# Table of mean nearest-neighbour distance, density, formation energy and band gap, crystals of 5 elements

For 15 crystals of 5 elements, the mean nearest-neighbour distance, density, formation energy and band gap were calculated with r2SCAN in VASP 6.6.1. The values are given below.

```
crystal                mean nearest-neighbour distance (Å)  density (g/cm³)  formation energy (eV/atom)  band gap (eV)
AlIn5SbAs3P2 (Cm)                                    2.566            5.084                     −0.3642            0.2
Ta2WMoCN (Pm)                                        2.135           14.219                     −0.4824            0.0
Cd2GeSnAsP3 (Pm)                                     2.442            4.847                     −0.0778            0.0
Al2GaInAs2P2 (Cm)                                    2.431            4.090                     −0.5224            1.3
CoNi5PdIrSi8 (Pm)                                    2.285            7.242                     −0.5040            0.0
TaVMo8Si3Ge3 (C2)                                    2.536            9.233                     −0.2999            0.0
Zn2SnPbSb2As2 (P1)                                   2.577            6.069                     −0.0924            0.0
Ni2PdPtSiGe3 (Pm)                                    2.371            9.534                     −0.3987            0.0
Ca2Ag3AuSi2S8 (P2)                                   2.310            4.396                     −0.9407            1.5
ScAl2SiNO (R-3m)                                     2.070            3.215                     −1.4396            0.0
KBaHfNbO6 (F-43m)                                    2.188            6.620                     −3.2972            2.9
ZnCuAgSnSe4 (C2)                                     2.474            5.647                     −0.4511            0.2
Ba3SrNb2Al2O12 (I4mm)                                2.119            6.109                     −3.2382            0.7
Zr3Si4SnS2O14 (Pm)                                   1.742            4.380                     −2.7867            2.3
AlIn2BSb2As2 (Amm2)                                  2.430            5.291                     −0.0182            0.0
```

Formation energy: maximum for AlIn2BSb2As2 (−0.0182 eV/atom), minimum for KBaHfNbO6 (−3.2972 eV/atom). The mean nearest-neighbour distance and the formation energy tend to increase together.

AlIn5SbAs3P2 and AlIn2BSb2As2 run against this. AlIn5SbAs3P2 has the larger mean nearest-neighbour distance (2.566 Å against 2.430 Å), but its formation energy, −0.3642 eV/atom, is lower than the −0.0182 eV/atom of AlIn2BSb2As2. A further exception is found for Ca2Ag3AuSi2S8 and Ta2WMoCN: Ca2Ag3AuSi2S8 has the larger mean nearest-neighbour distance (2.310 Å against 2.135 Å), yet its formation energy is lower than that of Ta2WMoCN (−0.9407 eV/atom against −0.4824 eV/atom).